# Calculated lattice parameter b and lattice parameter a of crystals of space group Cm that contain antimony

In the table that follows, 12 crystals of space group Cm that contain antimony are listed together with their lattice parameter b and lattice parameter a. These values were not measured but calculated, with LAK in VASP 6.6.1. The mean atomic mass was derived from the formula of each crystal rather than from the calculations.

| crystal | mean atomic mass (u) | b (Å) | a (Å) |
|---|---|---|---|
| Al4SbP3 | 40.3 | 4.014 | 13.33 |
| Al3GaSb3P | 68.4 | 4.288 | 14.23 |
| Al3GaSb3As | 73.9 | 4.335 | 14.38 |
| Al5Sb4As | 69.7 | 4.358 | 14.44 |
| Ga5Sb4As | 91.1 | 4.360 | 14.45 |
| AlGa4Sb4As | 86.8 | 4.364 | 14.45 |
| Al3Ga2Sb4As | 78.2 | 4.366 | 14.44 |
| Al4GaSb4As | 74.0 | 4.367 | 14.44 |
| AlGa3Sb4 | 90.4 | 4.417 | 16.45 |
| In4SbAs2P | 95.2 | 4.429 | 16.45 |
| In2SbAs | 106.6 | 4.557 | 16.92 |
| SnPbBiSbCl2O4 | 79.2 | 5.598 | 12.86 |

Where the mean atomic mass was higher, the lattice parameter a was mostly larger too. An exception was found in SnPbBiSbCl2O4 and Al5Sb4As. Although the mean atomic mass was higher for SnPbBiSbCl2O4 (79.2 u) than for Al5Sb4As (69.7 u), the lattice parameter a of SnPbBiSbCl2O4 was smaller: 12.86 Å against 14.44 Å. The values of the lattice parameter a spanned the range between SnPbBiSbCl2O4, with 12.86 Å, and In2SbAs, with 16.92 Å.